Below are 7 films with (010) faces that contain nitrogen with their mean nearest-neighbour distance and surface energy. Each value was computed in UPET 0.3.1 at the PET-MAD-S 1.6 level.

\begin{tabular}{lrrrr}
\hline
crystal & crystal structure & film & mean nearest-neighbour distance (Å) & surface energy (J/m²) \\
\hline
YScInN3(010) & Imm2 & 7.1 Å & 2.29 & 1.129 \\
YSc5N6(010) & Cmmm & 6.8 Å & 2.24 & 1.627 \\
Sc5InN6(010) & Cmmm & 20.5 Å & 2.22 & 1.410 \\
Sc3AlN4(010) & C2/m & 4.6 Å & 2.02 & 3.186 \\
ScGaN2(010) & Pmc2\_1 & 5.9 Å & 1.97 & 1.790 \\
Ge2SiN4(010) & P2\_1/m & 7.5 Å & 1.73 & 2.499 \\
AlBN2(010) & Pmn2\_1 & 5.0 Å & 1.63 & 5.996 \\
\hline
\end{tabular}

In most cases, where the surface energy is higher, the mean nearest-neighbour distance is smaller. Not all pairs follow the trend. YSc5N6(010) has a higher surface energy than Sc5InN6(010) (1.627 J/m² vs. 1.410 J/m²). Its mean nearest-neighbour distance is larger, though: 2.24 Å vs. 2.22 Å. The mean nearest-neighbour distance is largest for YScInN3(010) and smallest for AlBN2(010). The two values are 2.29 Å and 1.63 Å.